Here are 9 crystals that contain tantalum with their formation energies. The values come from PBEsol calculations run in SIESTA. Mean atomic mass comes from the formula alone, not from the calculations.

```
crystal,structure,mean atomic mass (u),formation energy (eV/atom)
TaAlO4,Pnc2,45.3,-3.046
CaTaO3,cubic perovskite,53.8,-2.968
Zr4Ta3N7,C2/m,71.8,-1.792
TaNbN2,P-6,75.5,-1.568
Ta2CO,P-6m2,97.5,-1.267
HfTa2Nb2C5,Imm2,78.6,-0.790
TaGaRu2,Heusler,113.2,-0.579
Ta2Nb3MoC6,P3m1,67.4,-0.574
TaRu2W,Pmmm,141.7,-0.045
```

As a rule, though with exceptions, the formation energy is higher where the mean atomic mass is higher. Ta2CO and Ta2Nb3MoC6 go against this. Ta2CO has the higher mean atomic mass of the two (97.5 u against 67.4 u), yet its formation energy is lower: -1.267 eV/atom against -0.574 eV/atom. Of all the crystals here, TaAlO4 has the lowest formation energy, -3.046 eV/atom, and TaRu2W the highest, -0.045 eV/atom.